Properties of crystals of space group I-42d that contain tellurium: mean nearest-neighbour distance and lattice parameter c

The following entries cover 7 crystals of space group I-42d that contain tellurium. Their mean nearest-neighbour distance and lattice parameter c are calculated values, obtained with r2SCAN+D3(BJ)-ATM in the unnamed code.

| crystal | mean nearest-neighbour distance (Å) | c (Å) |
|---|---|---|
| MgCdTe2 | 2.79 | 12.979 |
| InAuTe2 | 2.75 | 12.814 |
| AgInTe2 | 2.79 | 12.775 |
| LiInTe2 | 2.76 | 12.617 |
| InCuTe2 | 2.63 | 12.426 |
| GaCuTe2 | 2.58 | 11.963 |
| AlCuTe2 | 2.58 | 11.954 |

On the whole, the lattice parameter c is larger where the mean nearest-neighbour distance is larger. One exception is AgInTe2: its mean nearest-neighbour distance of 2.79 Å is larger than the 2.75 Å of InAuTe2, but its lattice parameter c, 12.775 Å, is smaller than that of InAuTe2, 12.814 Å. A mean lattice parameter c of 12.114 Å is found for the 3 crystals that contain copper, and one of 12.796 Å for the remainder.